# Calculated ionisation energy, band gap and electron affinity of films with (11-20) faces

Calculations with LDA in PySCF 2.15.1 gave the ionisation energy, band gap and electron affinity shown here. The table contains 8 films with (11-20) faces. Before these calculations, all structures were relaxed with r2SCAN.

| crystal | crystal structure | film | ionisation energy (eV) | band gap (eV) | electron affinity (eV) |
|---|---|---|---|---|---|
| Ba2TlPCl2(11-20) | P-6m2 | 4.4 Å | 3.24 | 0.4 | 2.837 |
| In4CdSb4S(11-20) | R3m | 6.8 Å | 4.96 | 0.5 | 4.482 |
| PdTeSe(11-20) | P3m1 | 3.9 Å | 4.78 | 0.5 | 4.238 |
| InBiTe2(11-20) | R-3m | 4.5 Å | 4.71 | 0.6 | 4.149 |
| GeTe(11-20) | R3m | 6.3 Å | 5.30 | 0.6 | 4.653 |
| KBiS2(11-20) | R-3m | 10.2 Å | 4.46 | 1.0 | 3.423 |
| Cd2TeSe(11-20) | P3m1 | 8.9 Å | 5.76 | 1.4 | 4.354 |
| KInS2(11-20) | R-3m | 7.8 Å | 5.27 | 2.2 | 3.067 |

Among these crystals, the ionisation energy is highest for Cd2TeSe(11-20) (5.76 eV). It is lowest for Ba2TlPCl2(11-20) (3.24 eV). Crystals with a larger electron affinity mostly have a higher ionisation energy as well. This is a tendency, and exceptions occur. Against the trend, the ionisation energy of PdTeSe(11-20) is lower than that of KInS2(11-20), at 4.78 eV against 5.27 eV. This holds although the electron affinity of PdTeSe(11-20) is larger, at 4.238 eV against 3.067 eV. The 4 crystals that contain tellurium have a mean ionisation energy of 5.14 eV. The other crystals have a mean of 4.48 eV.